# Minimum direct gaps across crystals that contain sulfur

For 9 crystals that contain sulfur, the table gives the minimum direct gaps as r2SCAN+D4 calculations in VASP yield them. We take the geometries from an earlier relaxation with r2SCAN+D3(BJ). The formula alone determines the mean atomic mass, so this column is not a calculated result.

| crystal | minimum direct gap (eV) | mean atomic mass (u) |
|---|---|---|
| AsS (P2_1/c) | 2.0 | 53 |
| InSbS (C2/m) | 1.6 | 90 |
| Ga4Se3S (Cm) | 1.6 | 68 |
| In2S3 (R-3m) | 1.4 | 65 |
| In4TeSeS2 (Cm) | 1.0 | 91 |
| MgIn2S4 (P6_3mc) | 1.0 | 55 |
| In8Se7S (Pm) | 0.9 | 94 |
| Bi3SbTeSe3S2 (Cm) | 0.5 | 118 |
| Sb4Te3Se2S (Cm) | 0.3 | 106 |

Crystals with a higher mean atomic mass tend to have a smaller minimum direct gap. Compare InSbS with MgIn2S4: the mean atomic mass of InSbS, 90 u, exceeds that of MgIn2S4, 55 u, yet the minimum direct gap of InSbS, 1.6 eV, is larger than the 1.0 eV of MgIn2S4. At the top of the range in minimum direct gap stands AsS with 2.0 eV. At the bottom stands Sb4Te3Se2S with 0.3 eV. Averaged over the 3 crystals that contain tellurium, the minimum direct gap comes to 0.6 eV, compared with 1.4 eV for the rest. Some of these crystals exist only on paper, and calculations of this kind do not show whether all of them can be made.